### Band gaps of crystals of four elements

The table below gives the band gaps of 10 crystals of four elements, calculated with PBE in GPAW 26.7.0. Note on method: the structures were relaxed with r2SCAN ahead of, and independently of, the calculations reported here. The mean atomic mass listed here requires no calculation beyond averaging the atomic masses in the formula.

```
crystal     structure  mean atomic mass (u)  band gap (eV)
ZnHgTeSe         P3m1                 118.1          0.000
Si3Ge3PbC         R3m                  65.2          0.000
Ba2TiPbO6      P4/mmm                  62.6          0.840
YScAl2As4      I4/mmm                  60.9          0.000
ZrHfV2Si4        Pmm2                  60.5          0.000
Ti3Ta2NbC6       P2/m                  55.9          0.000
LaYMgO4          I4mm                  45.2          2.801
Zr2HfTiO8          P2                  44.7          3.002
LaY2AlO6       Cmc2_1                  44.0          4.480
SrTiAl2O6      P4/mmm                  28.5          0.402
```

Taken as a whole, the table suggests that a lower mean atomic mass usually accompanies a larger band gap. An exception is Ba2TiPbO6 compared with Ti3Ta2NbC6: although the band gap of Ba2TiPbO6 is larger (0.840 eV against 0.000 eV), its mean atomic mass is higher (62.6 u against 55.9 u). Splitting the table, the 5 entries that contain oxygen average 2.305 eV in band gap, compared with 0.000 eV for the others.